# Crystals of two elements: density, mean nearest-neighbour distance and formation energy

The density, mean nearest-neighbour distance and formation energy in this table come from vdW-DF-C09 calculations in SIESTA and cover 9 crystals of two elements. The mean atomic mass needs no calculation and follows directly from each formula.

```
crystal    structure  density (g/cm³)  mean atomic mass (u)  mean nearest-neighbour distance (Å)  formation energy (eV/atom)
GeS      zinc blende            3.120                 52.34                               2.6254                       -0.13
Si3N4         P6_3/m            3.126                 20.04                               1.7465                       -1.41
GaSe     zinc blende            4.223                 74.35                               2.6677                       -0.21
Li3In2          R-3m            4.414                 50.09                               2.8522                       -0.32
GaSb            R-3m            5.375                 95.74                               2.5803                       -0.04
Zr5Si3      P6_3/mcm            5.902                 67.55                               2.7357                       -0.88
Fe5Si3      P6_3/mcm            6.790                 45.44                               2.3041                       -0.41
Au2S3           Fdd2            8.132                 98.02                               2.3895                        0.01
In2Cu         I4/mcm            8.315                 97.73                               2.7668                        0.01
```

Where the mean atomic mass is higher, the formation energy is usually higher too. One exception is Zr5Si3: its mean atomic mass is higher than that of Li3In2 (67.55 u against 50.09 u), yet its formation energy is lower (-0.88 eV/atom against -0.32 eV/atom). The 3 crystals that contain silicon have a mean formation energy of -0.90 eV/atom. The others average -0.11 eV/atom.